This table lists 10 crystals that contain cobalt with their volume per atom, degree of spin polarisation near the Fermi level, density of states near the Fermi level and net spin moment per atom. All values were calculated with PBEsol in VASP 6.6.1.

```
crystal,structure,volume per atom (Å³),degree of spin polarisation (%),DOS within 0.2 eV of the Fermi level (states/eV per atom),net moment per atom (μB)
CoRuSi,half-Heusler,13.38,1.5,0.93,0.47
FeCoPdIr,Pmmm,12.67,6.7,1.13,1.20
MnCo3Ni,R3m,10.27,24.2,1.33,0.86
Co2Ni5Pt,Cmmm,11.06,76.6,1.45,0.88
Mn3Co3Pd,R3,10.80,12.0,1.43,0.34
AlCo6Cu,P4/mmm,10.83,78.8,1.36,1.12
CoNi2Pd3,Amm2,12.74,78.4,1.48,0.74
Co4SiGe,R-3m,12.29,44.2,1.40,0.21
Co2N3,P-3m1,8.04,19.1,0.84,0.16
SrCaCo2O5,Pmmm,11.52,85.2,0.65,0.55
```

Of all entries, SrCaCo2O5 has the highest degree of spin polarisation near the Fermi level (85.2 %) and CoRuSi the lowest (1.5 %). In this table, degree of spin polarisation near the Fermi level and net spin moment per atom show no clear relation.